### Computed density, lattice parameter b and lattice parameter a of crystals of space group P2_1 that contain germanium

We computed density, lattice parameter b and lattice parameter a with PET-OMAD-S in UPET 0.3.1 for 9 crystals of space group P2_1 that contain germanium, and the table gives the results. The mean atomic mass column is not a result of the calculations but follows from the formula.

| crystal | density (g/cm³) | mean atomic mass (u) | b (Å) | a (Å) |
|---|---|---|---|---|
| Ru2SiGe | 9.339 | 76 | 4.754 | 4.75 |
| CoNiSiGe | 7.881 | 55 | 4.528 | 4.51 |
| Mg2SiGeN4 | 3.802 | 26 | 5.075 | 5.39 |
| GeSn | 6.383 | 96 | 6.352 | 6.30 |
| PtRuSiGe | 11.909 | 99 | 4.800 | 4.77 |
| Re2SiGe | 14.023 | 118 | 4.816 | 4.82 |
| Co2SiGe | 8.094 | 55 | 4.473 | 4.47 |
| CoMoGe2 | 9.065 | 75 | 4.719 | 4.83 |
| Pd2SiGe | 8.821 | 78 | 4.704 | 5.13 |

The lattice parameter a and the lattice parameter b tend to go up together: where the lattice parameter a is larger, the lattice parameter b is mostly larger as well. The tendency does not hold for Pd2SiGe and PtRuSiGe. The lattice parameter a is 5.13 Å for Pd2SiGe and 4.77 Å for PtRuSiGe, while the lattice parameter b is 4.704 Å and 4.800 Å respectively, so the lattice parameter b of Pd2SiGe is smaller. The 3 crystals that contain cobalt have a mean lattice parameter a of 4.60 Å, and the others one of 5.19 Å. These calculations say nothing about whether every crystal here can actually be made. Some are known only on paper.